Results for crystals of four elements: effective hole mass and band gap

Below are 9 crystals of four elements with their effective hole mass and band gap, as calculated in SIESTA 5.4.2 with AM05. A word of caution: some of these crystals exist only on paper, and calculations of this kind can't tell us which ones can be made.

| crystal | hole mass (mₑ) | band gap (eV) |
|---|---|---|
| HfSi2GeO8 (Cm) | 4.31 | 2.93 |
| Na4SiGeO6 (Cm) | 3.81 | 3.31 |
| Sc2AlBiO6 (R-3) | 2.38 | 2.86 |
| K4HgAsP (R3m) | 1.99 | 0.98 |
| ZnHgPbSe3 (P3m1) | 0.59 | 0.82 |
| MgZn4HgO6 (Cm) | 0.39 | 0.30 |
| Al2In3BP6 (Cm) | 0.31 | 0.50 |
| MgPbSeS (R3m) | 0.29 | 0.90 |
| Zn6Te3Se2S (P31m) | 0.23 | 0.52 |

There is a rough trend that the effective hole mass is larger where the band gap is larger. MgPbSeS and MgZn4HgO6 do not follow this. The band gap of MgPbSeS is larger (0.90 eV versus 0.30 eV), but its effective hole mass of 0.29 mₑ is smaller than the 0.39 mₑ of MgZn4HgO6. The band gap ranges from 0.30 eV for MgZn4HgO6 up to 3.31 eV for Na4SiGeO6.